For 11 point defects in crystals that contain arsenic, the distance to the site's neighbours and change in volume per atom were calculated with r2SCAN in GPAW and are given in the table.

| crystal | crystal structure | defect | mean distance to neighbours (Å) | change in volume (%) |
|---|---|---|---|---|
| Ga4B2Sb3As3 | P3m1 | 25% Sn | 2.9350 | 4.5 |
| Al6SbAs4P | C222 | 25% Te | 2.7412 | 4.1 |
| Ga3SbAsP | P3m1 | Hg-doped, cell of 24 atoms | 2.6731 | 1.1 |
| Al3Ga4As7 | R3m | Bi-doped, cell of 42 atoms | 2.6459 | 1.6 |
| AlAs | zinc blende | Sn-doped, cell of 32 atoms | 2.6059 | 1.8 |
| AlIn2AsP2 | P3m1 | Si-doped, cell of 24 atoms | 2.5514 | -0.4 |
| GaAs | Pa-3 | 12.5% Ge | 2.5501 | 1.0 |
| CdSnAs2 | I-42d | 25% Al | 2.4823 | -1.0 |
| Al2Ga3As5 | R3m | Fe-doped, cell of 30 atoms | 2.4349 | -0.1 |
| Ga5AsP4 | Imm2 | 20% Si | 2.2787 | -2.2 |
| Ga2AsN | P3m1 | 16.7% O | 2.1123 | 1.5 |

Crystals with a larger distance to the site's neighbours tend to have a larger change in volume per atom as well. An exception is Si-doped AlIn2AsP2: its distance to the site's neighbours is larger than that of Ga2AsN with 16.7% O (2.5514 Å against 2.1123 Å), yet its change in volume per atom is smaller (-0.4 % against 1.5 %). A mean change in volume per atom of 3.2 % is found for the 3 crystals that contain antimony, compared with 0.3 % for the rest. Ga4B2Sb3As3 with 25% Sn has the largest change in volume per atom of the table, 4.5 %, and Ga5AsP4 with 20% Si the smallest, -2.2 %.